For 12 crystals that contain cobalt, the density of states near the Fermi level, maximum atomic spin moment and mean nearest-neighbour distance given below were calculated with optB88-vdW using VASP. The mean atomic mass follows directly from the composition and is not a result of the calculations.

| crystal | structure | DOS within 0.2 eV of the Fermi level (states/eV per atom) | max. spin moment of an atom (μB) | mean nearest-neighbour distance (Å) | mean atomic mass (u) |
|---|---|---|---|---|---|
| Fe2CoNi | P4/mmm | 1.054 | 2.564 | 2.49 | 57.33 |
| FeCo | Cmmm | 0.931 | 2.546 | 2.44 | 57.39 |
| FeCo3 | Cu3Au type | 1.105 | 2.529 | 2.49 | 58.16 |
| MgCo3O4 | P4/mmm | 1.514 | 2.465 | 2.08 | 33.14 |
| FeCo | R-3m | 1.203 | 2.429 | 2.50 | 57.39 |
| FeCo4Ni | P3m1 | 0.962 | 2.352 | 2.46 | 58.38 |
| CoNiPt2 | Pmmm | 1.227 | 1.890 | 2.65 | 126.95 |
| CoCu2Pt | R3m | 0.851 | 1.719 | 2.56 | 95.28 |
| CoNiO3 | R-3 | 0.424 | 0.799 | 1.89 | 33.12 |
| Al2CoNi | Heusler | 0.646 | 0.448 | 2.49 | 42.90 |
| Co3Pb2S2 | R-3m | 0.649 | 0.348 | 2.34 | 93.62 |
| Co3W | Cu3Au type | 0.705 | 0.285 | 2.54 | 90.16 |

In most cases the density of states near the Fermi level is higher where the maximum atomic spin moment is larger. FeCo (Cmmm) departs from this: its maximum atomic spin moment is larger than that of CoNiPt2 (2.546 μB against 1.890 μB), yet its density of states near the Fermi level is lower (0.931 states/eV per atom against 1.227 states/eV per atom).

The comparison of Fe2CoNi with MgCo3O4 also runs counter to the tendency. The maximum atomic spin moment of Fe2CoNi is larger (2.564 μB against 2.465 μB), while its density of states near the Fermi level (1.054 states/eV per atom) is lower than that of MgCo3O4 (1.514 states/eV per atom). The maximum atomic spin moment ranges from 0.285 μB for Co3W to 2.564 μB for Fe2CoNi. For the 5 crystals that contain iron, the mean maximum atomic spin moment is 2.484 μB, against 1.136 μB for the others.